The density and mean nearest-neighbour distance reported here for 7 crystals of space group Fd-3m are calculated values. They were obtained with MACE 0.3.16, using MACE-MPA-0. The mean atomic mass is given for reference and is derived from the chemical formula alone.

```
crystal,density (g/cm³),mean atomic mass (u),mean nearest-neighbour distance (Å)
ScAlN2,4.136,24.99,2.1290
CuO2,4.552,31.85,1.9405
AgO2,4.803,46.62,2.1335
Mn3Ni2Si,6.864,51.71,2.3995
Zn3Ni2Si,7.381,56.94,2.4170
TaAgO3,7.641,67.36,2.1303
AuO2,7.789,76.32,2.1290
```

The density ranges from 4.136 g/cm³ for ScAlN2 to 7.789 g/cm³ for AuO2. Sorting the table by density gives exactly the same sequence of crystals as sorting it by mean atomic mass.